This page collects calculated net spin moments per atom for 10 crystals that contain manganese. The calculations used r2SCAN as implemented in VASP. Structures come from an earlier relaxation with LDA. The column for mean atomic mass is taken from the formula of each crystal rather than calculated.

```
crystal     structure  mean atomic mass (u)  net moment per atom (μB)
YMnO3        P6_3/mmc                 38.37                     0.800
Sr2TiMnO6       Fm-3m                 37.40                     0.300
MnPd        CsCl type                 80.68                     0.000
MnSnO4           Cmmm                 39.61                     0.500
MnFeNiPt         Cmmm                 91.14                     1.820
MnPdSeO            Cm                 64.08                     0.000
TiMn2AuO4        Pmmm                 52.34                     1.173
MnFe2Ni8Pd       Pmmm                 61.88                     1.295
MnMoN2       P6_3/mmc                 44.73                     0.660
BaMn2BiSb        P3m1                115.59                     0.004
```

In this set, the mean atomic mass does not follow the net spin moment per atom in any clear way.